## The maximum zone-centre phonon frequency without LO shift, formation energy and volume per atom of crystals with the cubic Laves structure from calculation

Listed in the table are the maximum zone-centre phonon frequency without LO shift, formation energy and volume per atom of 18 crystals with the cubic Laves structure, computed with PET-OMAD-S using the UPET code.

| crystal | max. phonon at Γ, no LO shift (cm⁻¹) | formation energy (eV/atom) | volume per atom (Å³) |
|---|---|---|---|
| NaPt2 | 250.5 | −0.281 | 17.42 |
| NaBi2 | 115.6 | −0.181 | 33.13 |
| LaSc2 | 148.0 | 0.303 | 29.28 |
| ZrMo2 | 318.4 | −0.125 | 17.79 |
| V2W | 457.4 | −0.036 | 13.75 |
| ZrV2 | 277.9 | 0.046 | 15.90 |
| TaV2 | 386.7 | −0.094 | 14.59 |
| NaHg2 | 136.8 | −0.209 | 25.06 |
| NaZn2 | 211.8 | 0.003 | 17.84 |
| LaPt2 | 196.5 | −1.125 | 19.60 |
| CaIr2 | 228.5 | −0.406 | 17.47 |
| ZrW2 | 261.0 | −0.134 | 18.16 |
| InPt2 | 253.0 | −0.214 | 17.60 |
| SrAl2 | 285.6 | −0.273 | 22.91 |
| CaAl2 | 348.4 | −0.335 | 20.90 |
| ScAl2 | 466.9 | −0.488 | 17.76 |
| V2Mo | 444.0 | 0.000 | 13.78 |
| KBi2 | 99.8 | −0.326 | 35.06 |

KBi2 stands out with the largest volume per atom in the table (35.06 Å³), while the smallest volume per atom belongs to V2W (13.75 Å³). A larger volume per atom and a lower maximum zone-centre phonon frequency without LO shift tend to go together in these crystals, even if not every crystal fits the pattern. Not every pair follows this pattern. Compare CaAl2 and CaIr2: CaAl2 has the larger volume per atom, 20.90 Å³ to 17.47 Å³, and still its maximum zone-centre phonon frequency without LO shift, 348.4 cm⁻¹, is higher than the 228.5 cm⁻¹ of CaIr2. NaPt2 and ScAl2 have nearly the same volume per atom, 17.42 Å³ and 17.76 Å³, but clearly different values of maximum zone-centre phonon frequency without LO shift: 250.5 cm⁻¹ and 466.9 cm⁻¹.